Calculations with PBE+D3 in CP2K 2026.2 give the lattice parameter a and band gap of the 6 crystals of space group Fm-3m that contain bromine shown in the table.

```
crystal,a (Å),band gap (eV)
Cs2AgSbBr6,11.32,0.9
Cs2InAgBr6,11.16,0.2
Cs2InAuBr6,11.13,0.0
Cs2LiInBr6,11.06,1.4
Cs2InCuBr6,10.91,0.0
Rb2SnBr6,10.85,0.9
```

Here lattice parameter a gives no clear indication of band gap. In the series Cs2InCuBr6 10.91 Å, Cs2InAgBr6 11.16 Å, Cs2InAuBr6 11.13 Å, where one element moves down a group of the periodic table, the lattice parameter a does not change in one direction throughout. The lattice parameter a ranges from 10.85 Å for Rb2SnBr6 to 11.32 Å for Cs2AgSbBr6.